**Calculated mean nearest-neighbour distance and formation energy of crystals that contain aluminium**

This table lists the mean nearest-neighbour distance and formation energy of 18 crystals that contain aluminium. All values were calculated with LDA in VASP 6.6.1.

| crystal | structure | mean nearest-neighbour distance (Å) | formation energy (eV/atom) |
|---|---|---|---|
| AlIn3O6 | R32 | 2.00 | −2.275 |
| TiAl2Mo3C2 | P3m1 | 2.25 | −0.405 |
| Ti2NbAl10W3 | P4mm | 2.70 | −0.237 |
| Al3B3Sb2N4 | Cm | 1.74 | −0.484 |
| Al3Ga5Sb4AsN3 | P3m1 | 2.22 | −0.048 |
| Al4GaCuO8 | F-43m | 1.88 | −2.894 |
| Al5InN6 | P4/mmm | 1.98 | −1.238 |
| AlGeTe3 | P-31m | 2.59 | −0.220 |
| AlGaIn2P4 | P-4m2 | 2.40 | −0.347 |
| LiAlC2O6 | R-3 | 1.43 | −2.306 |
| La2AlGaO6 | C2/m | 1.99 | −3.445 |
| Al2GaN3 | P3m1 | 1.89 | −1.428 |
| AlNi2Au | F-43m | 2.53 | −0.304 |
| Ti2TaAl3 | P4/mmm | 2.77 | −0.361 |
| TiAl2Rh | P3m1 | 2.60 | −0.390 |
| Al6NiRu | P-6m2 | 2.45 | −0.441 |
| Al3Cu4 | I4/mmm | 2.49 | −0.179 |
| Al3CuPt | P3m1 | 2.46 | −0.628 |

Now compare mean nearest-neighbour distance and formation energy. Crystals with a larger mean nearest-neighbour distance mostly have a higher formation energy as well. This is a tendency, not a strict rule. Here is a case that breaks the rule. TiAl2Rh has a mean nearest-neighbour distance of 2.60 Å, Al3Ga5Sb4AsN3 one of 2.22 Å. So the mean nearest-neighbour distance is larger for TiAl2Rh. Its formation energy is −0.390 eV/atom, though, and that is lower than −0.048 eV/atom for Al3Ga5Sb4AsN3.